Crystals that contain hydrogen and their density, Young's modulus, Debye temperature and longitudinal speed of sound

Here we collect 13 crystals that contain hydrogen. For each one the table gives the density, Young's modulus, Debye temperature and longitudinal speed of sound, calculated with SevenNet-0 using SevenNet 0.13.0.

```json
[
  {"crystal": "K2CaH4", "structure": "I4/mmm", "density (g/cm³)": 1.47, "Young's modulus (GPa)": 33.04, "elastic Debye temperature (K)": 369, "longitudinal speed of sound (km/s)": 5.103},
  {"crystal": "LuHS", "structure": "P4/nmm", "density (g/cm³)": 7.98, "Young's modulus (GPa)": 107.45, "elastic Debye temperature (K)": 311, "longitudinal speed of sound (km/s)": 4.257},
  {"crystal": "KMnH3", "structure": "cubic perovskite", "density (g/cm³)": 2.84, "Young's modulus (GPa)": 56.82, "elastic Debye temperature (K)": 416, "longitudinal speed of sound (km/s)": 4.915},
  {"crystal": "NaMn2HO5", "structure": "Cm", "density (g/cm³)": 3.39, "Young's modulus (GPa)": 48.39, "elastic Debye temperature (K)": 341, "longitudinal speed of sound (km/s)": 4.666},
  {"crystal": "GaHO2", "structure": "Pnma", "density (g/cm³)": 5.01, "Young's modulus (GPa)": 181.73, "elastic Debye temperature (K)": 611, "longitudinal speed of sound (km/s)": 6.830},
  {"crystal": "NdHS", "structure": "P4/nmm", "density (g/cm³)": 5.65, "Young's modulus (GPa)": 108.84, "elastic Debye temperature (K)": 350, "longitudinal speed of sound (km/s)": 5.082},
  {"crystal": "NaLi3H8Cl4O4", "structure": "C2/m", "density (g/cm³)": 1.74, "Young's modulus (GPa)": 28.10, "elastic Debye temperature (K)": 359, "longitudinal speed of sound (km/s)": 4.694},
  {"crystal": "CrHO2", "structure": "Pnma", "density (g/cm³)": 4.11, "Young's modulus (GPa)": 165.13, "elastic Debye temperature (K)": 636, "longitudinal speed of sound (km/s)": 7.495},
  {"crystal": "NaHO", "structure": "Pbcm", "density (g/cm³)": 2.20, "Young's modulus (GPa)": 51.94, "elastic Debye temperature (K)": 467, "longitudinal speed of sound (km/s)": 5.476},
  {"crystal": "NaLiH4Cl2O2", "structure": "Cmcm", "density (g/cm³)": 1.74, "Young's modulus (GPa)": 26.36, "elastic Debye temperature (K)": 343, "longitudinal speed of sound (km/s)": 4.391},
  {"crystal": "K2CdH4", "structure": "I4/mmm", "density (g/cm³)": 2.81, "Young's modulus (GPa)": 31.63, "elastic Debye temperature (K)": 276, "longitudinal speed of sound (km/s)": 3.676},
  {"crystal": "RbMnH3", "structure": "cubic perovskite", "density (g/cm³)": 3.75, "Young's modulus (GPa)": 67.78, "elastic Debye temperature (K)": 387, "longitudinal speed of sound (km/s)": 4.474},
  {"crystal": "CsKHfH6O6", "structure": "R3", "density (g/cm³)": 4.10, "Young's modulus (GPa)": 22.95, "elastic Debye temperature (K)": 208, "longitudinal speed of sound (km/s)": 3.139}
]
```

If you compare pairs of crystals, the one with the higher density mostly also has the higher Young's modulus. An example that breaks the pattern: CsKHfH6O6 (density 4.10 g/cm³, Young's modulus 22.95 GPa) and NaHO (density 2.20 g/cm³, Young's modulus 51.94 GPa). Although the density of CsKHfH6O6 is higher, its Young's modulus is lower.